# Crystals that contain magnesium: band gaps

The values in the following table are the band gaps of 12 crystals that contain magnesium. I obtained them from r2SCAN+rVV10 calculations carried out in VASP. The structures used here had been relaxed beforehand with r2SCAN, not with the method of the calculations themselves. I did not calculate the mean atomic mass: it follows from the formula alone.

| crystal | band gap (eV) | mean atomic mass (u) |
|---|---|---|
| K2MgNiF6 (P4/mmm) | 2.806 | 27.5 |
| MgZn7Se2S6 (P3m1) | 2.116 | 52.0 |
| MgTe (wurtzite) | 3.096 | 76.0 |
| MgMn6Ge5Sn (P-6m2) | 0.000 | 64.3 |
| Mg5SeS4 (C2/m) | 3.027 | 32.9 |
| MgPt (R-3m) | 0.000 | 109.7 |
| MgNiO2 (R-3m) | 2.495 | 28.7 |
| MgHg3 (Cu3Au type) | 0.000 | 156.5 |
| Mg2ZrSnO6 (I4/m) | 2.848 | 35.5 |
| Mg2Ge2Te3Se3 (Cm) | 0.000 | 81.4 |
| MgZn2CdO4 (Amm2) | 1.095 | 41.4 |
| MgAg2Au (Heusler) | 0.000 | 109.3 |

I see a general tendency for the mean atomic mass to be lower in crystals whose band gap is larger. MgTe has a larger band gap than MgNiO2 (3.096 eV against 2.495 eV), yet its mean atomic mass is higher: 76.0 u against 28.7 u. I also find the tendency broken by Mg5SeS4 and K2MgNiF6. The band gap of Mg5SeS4 is larger, 3.027 eV compared with 2.806 eV for K2MgNiF6, but its mean atomic mass is higher, at 32.9 u against 27.5 u.